The table lists the band gap and volume per atom of 11 crystals of space group P3m1 that contain tellurium, calculated with PBEsol in SIESTA.

```json
[
  {"crystal": "CdHgTeS", "band gap (eV)": 0.00, "volume per atom (Å³)": 30.1},
  {"crystal": "CdSnTeSe", "band gap (eV)": 0.00, "volume per atom (Å³)": 33.2},
  {"crystal": "Cd3Te2Se", "band gap (eV)": 0.33, "volume per atom (Å³)": 31.6},
  {"crystal": "MgZn5Te6", "band gap (eV)": 1.33, "volume per atom (Å³)": 29.6},
  {"crystal": "Zn3Te2Se", "band gap (eV)": 0.77, "volume per atom (Å³)": 25.9},
  {"crystal": "Hg6TeSeS4", "band gap (eV)": 0.00, "volume per atom (Å³)": 27.5},
  {"crystal": "LiYTeSe", "band gap (eV)": 0.86, "volume per atom (Å³)": 25.1},
  {"crystal": "Zn5FeTe6", "band gap (eV)": 0.00, "volume per atom (Å³)": 28.6},
  {"crystal": "CdPbTe2", "band gap (eV)": 0.74, "volume per atom (Å³)": 40.1},
  {"crystal": "ZnCuTe2", "band gap (eV)": 0.00, "volume per atom (Å³)": 26.8},
  {"crystal": "Zn2CdTe3", "band gap (eV)": 0.90, "volume per atom (Å³)": 30.6}
]
```

Here band gap and volume per atom vary without a clear connection.